This table contains calculated density and maximum atomic spin moment for 9 crystals of space group C2/m. Method: PBE. Program: VASP.

```
crystal	density (g/cm³)	max. spin moment of an atom (μB)
Mg5CuO6	4.040	0.59
Ru2PbAs2H2O10	5.722	0.79
Li2ZrNiO4	4.695	1.51
Co2Cu	8.929	1.59
CoPd	10.321	1.93
FeNi3	8.666	2.72
TiV2CrO8	3.754	2.76
Ba2SrCdFe2O6	5.983	3.03
MnSnAs2O8	4.602	4.43
```

Across the table, the maximum atomic spin moment ranges from 0.59 μB for Mg5CuO6 to 4.43 μB for MnSnAs2O8. Between density and maximum atomic spin moment there is no evident correlation here.